The following table contains calculated values of mean nearest-neighbour distance, bulk modulus and shear modulus for 9 crystals of two elements. The calculations were carried out in SIESTA with BLYP+D3(BJ).

| crystal | structure | mean nearest-neighbour distance (Å) | bulk modulus (GPa) | shear modulus (GPa) |
|---|---|---|---|---|
| Ba2Si | antifluorite | 3.4405 | 25 | 9 |
| Sr2Si | antifluorite | 3.2586 | 31 | 17 |
| HgTe | P3_221 | 2.8003 | 35 | 25 |
| Mg3Bi2 | P-3m1 | 2.9261 | 43 | 20 |
| Mg3Sb2 | P-3m1 | 2.8426 | 49 | 24 |
| MgTe | rock salt | 2.9339 | 56 | 41 |
| Mg3As2 | P-3m1 | 2.6310 | 64 | 32 |
| ZnTe | P6_222 | 2.6681 | 65 | 33 |
| Mg2Si | antifluorite | 2.7046 | 65 | 54 |

The smallest mean nearest-neighbour distance in this set, 2.6310 Å, belongs to Mg3As2, and the largest mean nearest-neighbour distance, 3.4405 Å, belongs to Ba2Si. As a rule, crystals with a higher bulk modulus are seen to have a smaller mean nearest-neighbour distance, although there are exceptions. An exception to this tendency is formed by MgTe and HgTe. The bulk modulus of MgTe is higher (56 GPa against 35 GPa), yet its mean nearest-neighbour distance (2.9339 Å) is larger than that of HgTe (2.8003 Å). A single element is replaced by the next one down its group in the series Mg3As2 2.6310 Å, Mg3Sb2 2.8426 Å, Mg3Bi2 2.9261 Å. At each step, the mean nearest-neighbour distance rises.